Crystals of three elements: density of states near the Fermi level and formation energy

I ran MS0 calculations in VASP for 9 crystals of three elements, and the table collects their density of states near the Fermi level and formation energy.

| crystal | DOS within 0.2 eV of the Fermi level (states/eV per atom) | formation energy (eV/atom) |
|---|---|---|
| CaCuP (P6_3/mmc) | 0.093 | -0.86 |
| Zr2GaC (P6_3/mmc) | 0.327 | -0.79 |
| Hf2GaC (P6_3/mmc) | 0.276 | -0.78 |
| Al2CuIr (Cmme) | 0.080 | -0.72 |
| CaCuSb (P6_3/mmc) | 0.174 | -0.71 |
| Al2CuRu (Cmme) | 0.476 | -0.56 |
| P2SeO2 (I4/mmm) | 0.123 | -0.13 |
| TaNiSi4 (R-3m) | 0.407 | -0.01 |
| Au3PS4 (I-42m) | 0.044 | 0.14 |

Density of states near the Fermi level ranges from 0.044 states/eV per atom for Au3PS4 up to 0.476 states/eV per atom for Al2CuRu. In this set, formation energy and density of states near the Fermi level do not seem to be related in any clear way.